The table holds calculated minimum optical phonon frequency, c-axis thermal expansion coefficient at 300 K and Debye temperature for 7 crystals that contain aluminium. The method was PET-OMAD-S, and the program was UPET.

| crystal | structure | min. optical phonon at Γ (cm⁻¹) | c-axis thermal expansion coefficient at 300 K (×10⁻⁶/K) | elastic Debye temperature (K) |
|---|---|---|---|---|
| AlSb | wurtzite | 48.0 | -0.13 | 271.1 |
| GaAlAs2 | R3m | 60.6 | 5.14 | 334.3 |
| Al2SbP | R-3m | 108.3 | 76.63 | 347.3 |
| Al4AsP3 | P3m1 | 63.7 | 3.40 | 456.4 |
| AlB2SbP2 | P3m1 | 93.5 | 0.89 | 516.8 |
| AlIn2N3 | P-3m1 | 114.0 | 9.12 | 582.2 |
| Al5Mo | P6_322 | 143.8 | 10.24 | 625.0 |

- Of all the crystals, Al5Mo has the highest Debye temperature. It is 625.0 K. At the other end stands AlSb, with 271.1 K.
- Crystals with a higher minimum optical phonon frequency mostly have a higher Debye temperature as well.
- The trend fails for Al2SbP and Al4AsP3. Their minimum optical phonon frequency values are 108.3 cm⁻¹ and 63.7 cm⁻¹. Their Debye temperature values are 347.3 K and 456.4 K. The Debye temperature of Al2SbP is lower, although its minimum optical phonon frequency is higher.
- Split the table in two. The 3 crystals that contain antimony have a mean Debye temperature of 378.4 K. The rest have 499.5 K.